The following table contains calculated values: the work function and surface energy of 10 films with (100) faces, obtained with PBEsol in Quantum ESPRESSO 7.5.

| crystal | crystal structure | film | work function (eV) | surface energy (J/m²) |
|---|---|---|---|---|
| ZrCo2Si2(100) | I4/mmm | 7.4 Å | 4.6 | 2.90 |
| WMoSi4(100) | C2/m | 7.8 Å | 4.5 | 2.68 |
| Ti2Mo3(100) | C2/m | 12.7 Å | 3.5 | 2.52 |
| RuMoGe2(100) | P2_1 | 9.8 Å | 4.6 | 2.28 |
| Nb4N3(100) | I4/mmm | 8.7 Å | 3.2 | 1.87 |
| Si3GeC2(100) | Imm2 | 4.7 Å | 5.2 | 1.85 |
| TiGe2(100) | Fddd | 6.3 Å | 4.1 | 1.83 |
| ZrHfAu4(100) | C2/m | 13.1 Å | 5.2 | 1.83 |
| SrCu2O3(100) | Pmmn | 3.9 Å | 4.5 | 0.98 |
| BaSrBi(100) | I4/mmm | 10.2 Å | 2.4 | 0.38 |

The work function does not follow the surface energy in any evident way here. For the 3 crystals that contain silicon, the work function averages 4.8 eV, against 3.9 eV for the other crystals. With surface energy values of 1.87 J/m² and 1.85 J/m², Nb4N3(100) and Si3GeC2(100) are close in this respect. Their work functions, 3.2 eV and 5.2 eV, are not.